The following 13 crystals that contain nitrogen were calculated with PBEsol. The program was the unnamed code. The table shows their elastic constant C13, elastic constant C12, elastic constant C44 and elastic constant C33.

<table>
<tr><th>crystal</th><th>C13 (GPa)</th><th>C12 (GPa)</th><th>C44 (GPa)</th><th>C33 (GPa)</th></tr>
<tr><td>MgGa2GeN4 (I-4)</td><td>137.21</td><td>139.3</td><td>134.65</td><td>252</td></tr>
<tr><td>Sc2Al2As3N (I4/mmm)</td><td>42.95</td><td>52.4</td><td>45.46</td><td>206</td></tr>
<tr><td>GaAlN2 (P3m1)</td><td>98.94</td><td>132.5</td><td>98.61</td><td>375</td></tr>
<tr><td>BePbN2 (I-42d)</td><td>106.26</td><td>114.7</td><td>109.56</td><td>207</td></tr>
<tr><td>Ta2VN3 (P-62m)</td><td>173.09</td><td>233.6</td><td>193.55</td><td>696</td></tr>
<tr><td>Ti3Nb2N5 (R-3m)</td><td>228.84</td><td>176.3</td><td>221.21</td><td>489</td></tr>
<tr><td>ScIn3N4 (R3m)</td><td>86.02</td><td>107.3</td><td>40.43</td><td>234</td></tr>
<tr><td>CaPdBN (P4/nmm)</td><td>83.38</td><td>93.4</td><td>62.30</td><td>279</td></tr>
<tr><td>CaCuN (P6_3/mmc)</td><td>53.97</td><td>114.3</td><td>53.14</td><td>150</td></tr>
<tr><td>AlGa2In2N5 (I-4m2)</td><td>135.97</td><td>60.8</td><td>112.04</td><td>230</td></tr>
<tr><td>HfCrCN (P4/mmm)</td><td>102.88</td><td>179.9</td><td>131.90</td><td>485</td></tr>
<tr><td>NbAuN2 (R-3m)</td><td>143.38</td><td>102.3</td><td>26.84</td><td>526</td></tr>
<tr><td>GaIn3N4 (P3m1)</td><td>92.24</td><td>105.9</td><td>51.30</td><td>264</td></tr>
</table>

Of all entries, Ti3Nb2N5 has the highest elastic constant C13 (228.84 GPa). At the other end stands Sc2Al2As3N, with 42.95 GPa. The elastic constant C13 and the elastic constant C33 tend to rise together. Where the elastic constant C13 is higher, the elastic constant C33 is mostly higher too. Not every pair follows this. BePbN2 has an elastic constant C13 of 106.26 GPa, and CaPdBN one of 83.38 GPa. The elastic constant C33 of BePbN2 is lower, however, at 207 GPa compared with 279 GPa.